For 7 carbon-doped crystals I calculated the maximum gap near the Fermi level and change in volume per atom with PBEsol, using VASP, and collected the results in the table below.

```
crystal  crystal structure                                                              defect  max. gap near the Fermi level (eV)  change in volume (%)
GaAlP2                 R3m                                           C-doped, cell of 28 atoms                                 1.4                 −3.53
Ga2AsP               P-4m2                                           C-doped, cell of 32 atoms                                 1.0                 −3.10
GaAl3N4              Pm-3m                                           C-doped, cell of 32 atoms                                 1.5                  1.02
Al4PN3                  Pm                                           C-doped, cell of 32 atoms                                 0.3                  0.33
AlBPN                  R3m                                           C-doped, cell of 28 atoms                                 0.6                  0.84
InAlN2                  Cm  C-doped, +1% biaxial strain in the (10-10) plane, cell of 32 atoms                                 1.0                  0.15
Si                 diamond                                           C-doped, cell of 32 atoms                                 0.4                 −3.92
```

In this table I can't see any clear relation between maximum gap near the Fermi level and change in volume per atom. If you sort by change in volume per atom, C-doped GaAl3N4 comes out on top with 1.02 % and C-doped Si at the bottom with −3.92 %. Among the 4 crystals that contain nitrogen, the mean change in volume per atom is 0.58 %. The remaining crystals give −3.52 %.